Worked example: lattice parameter a and formation energy of crystals of space group Fm-3m that contain fluorine

For this exercise we take 11 crystals of space group Fm-3m that contain fluorine and tabulate their lattice parameter a and formation energy. Every value was calculated with PBE+U, using VASP.

```
crystal    a (Å)  formation energy (eV/atom)
LiTl2NiF6   8.11                      -2.300
CsTl2FeF6   9.49                      -2.454
Cs2MnAuF6   8.96                      -2.465
K2MnAgF6    8.65                      -2.618
Rb2InNiF6   8.72                      -2.629
LiCrTl2F6   8.38                      -2.701
NaCrTl2F6   8.61                      -2.705
Rb2NaFeF6   8.61                      -2.969
Rb2KCrF6    9.00                      -3.121
Rb2NaCrF6   8.59                      -3.133
RbGd3F10   11.94                      -4.244
```

No crystal in the table exceeds the lattice parameter a of RbGd3F10, which is 11.94 Å, and none falls below that of LiTl2NiF6, which is 8.11 Å. The formation energy does not follow the lattice parameter a in any obvious way here.